# Table of electron affinity, ionisation energy and effective electron mass for single layers that contain oxygen

This table gives 7 single layers that contain oxygen with their electron affinity, ionisation energy and effective electron mass, calculated in GPAW with PBE.

| crystal | electron affinity (eV) | ionisation energy (eV) | electron mass (mₑ) |
|---|---|---|---|
| CaZnH4O4 | 1.5 | 4.393 | 0.614 |
| Pb4SO3 | 2.7 | 4.176 | 0.395 |
| PtO2 | 5.3 | 6.956 | 1.563 |
| CuAuBr2O4 | 5.8 | 6.537 | 1.369 |
| CuAuO4F2 | 5.9 | 6.991 | 3.416 |
| CuAuCl2O4 | 5.9 | 6.831 | 1.350 |
| BrO3 | 7.2 | 8.104 | 3.000 |

On the whole, effective electron mass follows ionisation energy: the higher the ionisation energy, the larger the effective electron mass, with exceptions. One exception: the ionisation energy of CuAuCl2O4 is higher than that of CuAuBr2O4, 6.831 eV against 6.537 eV, yet its effective electron mass, 1.350 mₑ, is smaller than 1.369 mₑ.

CuAuO4F2 has the largest effective electron mass at 3.416 mₑ. Pb4SO3 has the smallest effective electron mass at 0.395 mₑ. PtO2 and CuAuO4F2 have nearly equal ionisation energy (6.956 eV, 6.991 eV) but clearly different effective electron mass (1.563 mₑ, 3.416 mₑ).